### Silicon-doped crystals: substitution energy and change in volume per atom

Here we look at 6 silicon-doped crystals. For each of them the table gives the substitution energy and change in volume per atom, calculated with HSE06 in the unnamed plane-wave code.

<table>
<tr><th>crystal</th><th>crystal structure</th><th>defect</th><th>substitution energy (eV)</th><th>change in volume (%)</th></tr>
<tr><td>Rh</td><td>fcc</td><td>Si-doped, cell of 27 atoms</td><td>-1.935</td><td>-0.333</td></tr>
<tr><td>GaTe</td><td>rock salt</td><td>Si-doped, cell of 54 atoms</td><td>1.092</td><td>-0.145</td></tr>
<tr><td>ZrO2</td><td>P2_1/c</td><td>Si-doped, cell of 24 atoms</td><td>9.618</td><td>2.893</td></tr>
<tr><td>Sc4Ge3</td><td>I-43d</td><td>Si-doped, cell of 28 atoms</td><td>0.310</td><td>-0.237</td></tr>
<tr><td>Ti4Co7Ge6</td><td>Im-3m</td><td>Si-doped, cell of 34 atoms</td><td>-0.703</td><td>-0.511</td></tr>
<tr><td>Cu2GeO4</td><td>I4_1/amd</td><td>Si-doped, cell of 28 atoms</td><td>-3.286</td><td>-0.834</td></tr>
</table>

If we compare the change in volume per atom with the substitution energy, we see a general tendency for a larger change in volume per atom to come with a higher substitution energy. Si-doped Rh and Si-doped Ti4Co7Ge6 are one example that goes against this tendency. Si-doped Rh has the larger change in volume per atom (-0.333 % against -0.511 %), but its substitution energy is lower: -1.935 eV against -0.703 eV. The mean change in volume per atom is -0.527 % for the 3 crystals that contain germanium, and 0.805 % for those that do not.